The mean nearest-neighbour distance and density of crystals that contain aluminium

For 17 crystals that contain aluminium, the mean nearest-neighbour distance and density were calculated with MEAM using LAMMPS, and the results are gathered in the following table. Whereas the other quantities were calculated, the mean atomic mass is obtained directly from the formula of each crystal.

| crystal | structure | mean nearest-neighbour distance (Å) | mean atomic mass (u) | density (g/cm³) |
|---|---|---|---|---|
| Al4Co3Ni | R3 | 2.3976 | 42.93 | 5.82 |
| Al3Fe4 | I4/mmm | 2.4787 | 43.48 | 5.76 |
| AlNi | CsCl type | 2.4916 | 42.84 | 5.97 |
| TiAlNi2 | Heusler | 2.5117 | 48.06 | 6.54 |
| AlNi | R-3m | 2.5318 | 42.84 | 5.54 |
| Al3Co | P-6m2 | 2.5652 | 34.97 | 3.91 |
| Al2Pt | antifluorite | 2.5796 | 83.01 | 7.82 |
| Al3Pt2 | P-3m1 | 2.5820 | 94.22 | 9.64 |
| Al3Co | P4/mmm | 2.5841 | 34.97 | 4.12 |
| Ti6AlNi | Pm-3 | 2.5848 | 46.61 | 4.77 |
| Al2Ni | C2/c | 2.5900 | 37.55 | 4.68 |
| Al7Ni | I4/mmm | 2.7182 | 30.95 | 3.39 |
| MgAl4 | C2/m | 2.8712 | 26.45 | 2.47 |
| MgAl2 | P-3m1 | 2.8954 | 26.09 | 2.32 |
| Mg5Al3 | Amm2 | 2.9911 | 25.31 | 2.03 |
| MgAl | R-3m | 3.0078 | 25.64 | 2.14 |
| MgAl | Fd-3m | 3.0393 | 25.64 | 2.14 |

In most cases, a crystal whose mean nearest-neighbour distance is larger than that of another has the lower density of the two, though some pairs depart from this pattern. The comparison between Al3Pt2 and Al3Fe4 does not fit this picture. The mean nearest-neighbour distance of Al3Pt2 is 2.5820 Å, larger than the 2.4787 Å of Al3Fe4, but the density of Al3Pt2 is higher, at 9.64 g/cm³ compared with 5.76 g/cm³.

Another case runs against the trend. Although the mean nearest-neighbour distance of Al2Pt is larger than that of Al4Co3Ni (2.5796 Å versus 2.3976 Å), the density of Al2Pt is higher, at 7.82 g/cm³ compared with 5.82 g/cm³. A close match in mean nearest-neighbour distance does not guarantee a similar density: Al3Co (P-6m2) and Al2Pt, with 2.5652 Å and 2.5796 Å, have a density of 3.91 g/cm³ and 7.82 g/cm³ respectively.